Calculations with LAK in VASP gave the density of states near the Fermi level and net spin moment per atom of 6 crystals of space group P4/mmm that contain lead, which are collected in this table. Structural relaxation had been done beforehand with PBE. No calculation was needed for the mean atomic mass, which followed from the formula.

| crystal | DOS within 0.2 eV of the Fermi level (states/eV per atom) | mean atomic mass (u) | net moment per atom (μB) |
|---|---|---|---|
| NdSn2Pb | 0.91 | 147.2 | 0.92 |
| TaFePb2O6 | 0.04 | 74.7 | 0.50 |
| NbFePb2O6 | 0.05 | 65.9 | 0.50 |
| TiNbPb2O6 | 0.22 | 65.1 | 0.06 |
| FePbCO2 | 0.13 | 61.4 | 0.38 |
| CaFe2PbO6 | 0.11 | 45.5 | 0.80 |

Of the crystals in the table, NdSn2Pb had the highest density of states near the Fermi level, at 0.91 states/eV per atom, and TaFePb2O6 the lowest, at 0.04 states/eV per atom. The mean atomic masses did not follow the densities of states near the Fermi level in any clear way.

Whether every crystal listed can actually be made was not shown by these calculations. Some exist only on paper.